Worked example: minimum direct gap, formation energy, mean nearest-neighbour distance and density for crystals that contain indium

Each row of the table is one of 8 crystals that contain indium. The columns give minimum direct gap, formation energy, mean nearest-neighbour distance and density, calculated with LDA and the program CP2K 2026.2.

```
crystal     structure  minimum direct gap (eV)  formation energy (eV/atom)  mean nearest-neighbour distance (Å)  density (g/cm³)
InSb3S6           R3m                    0.271                       -0.41                                2.658            4.992
GaIn2SbP2        Imm2                    0.291                       -0.21                                2.452            5.208
InAs3Se3S3        R3m                    0.229                       -0.26                                2.589            5.338
Sc2Al2InN5       R-3m                    1.611                       -1.54                                2.130            5.421
ScGa2InN4       P-42m                    1.955                       -0.89                                1.996            5.758
YSc3InN5          R3m                    1.194                       -1.84                                2.256            5.761
Y2GaInO6        P-6m2                    2.685                       -2.94                                2.046            5.911
GaInN2           P3m1                    0.388                       -0.43                                1.985            6.679
```

The largest mean nearest-neighbour distance in the table belongs to InSb3S6, at 2.658 Å. The smallest belongs to GaInN2, at 1.985 Å. There is a general trend between the density and the mean nearest-neighbour distance. It is not strict, but a higher density mostly means a smaller mean nearest-neighbour distance. An exception to the trend: InAs3Se3S3 has a higher density than GaIn2SbP2 (5.338 g/cm³ against 5.208 g/cm³), but a larger mean nearest-neighbour distance (2.589 Å against 2.452 Å).